### Elastic constant C44 and Debye temperature for a set of crystals that contain tantalum

This table covers 12 crystals that contain tantalum. For each, it gives the elastic constant C44 and Debye temperature, calculated with PBEsol in the unnamed plane-wave code.

```
crystal    structure  C44 (GPa)  elastic Debye temperature (K)
Ti2Ta2VC5       R-3m        237                          736.2
Ta2Nb2CN3       P3m1        229                          637.4
Ta3SiC2     P6_3/mmc        196                          427.8
YTaC2           R-3m        172                          580.0
TaNb4C2N3      P-6m2        159                          673.5
TaNb3P4         R-3m        147                          447.1
TaRuWC         P-6m2        102                          421.4
ZrTaNb2N4       P4mm         86                          554.5
TaW7            Pm-3         84                          339.0
TaSeN         P4/nmm         65                          342.1
TaSi2C3         P3m1         55                          576.6
TaNb7         I4/mmm         24                          245.3
```

The elastic constant C44 ranges from 24 GPa for TaNb7 to 237 GPa for Ti2Ta2VC5. Crystals with a higher Debye temperature tend to have a higher elastic constant C44. An exception is TaSi2C3. Its Debye temperature of 576.6 K is higher than the 421.4 K of TaRuWC. Its elastic constant C44 of 55 GPa is lower than the 102 GPa of TaRuWC. Another exception involves TaNb4C2N3 and Ta3SiC2. TaNb4C2N3 has the higher Debye temperature, with 673.5 K compared with 427.8 K for Ta3SiC2. Even so, its elastic constant C44 of 159 GPa is lower than the 196 GPa of Ta3SiC2.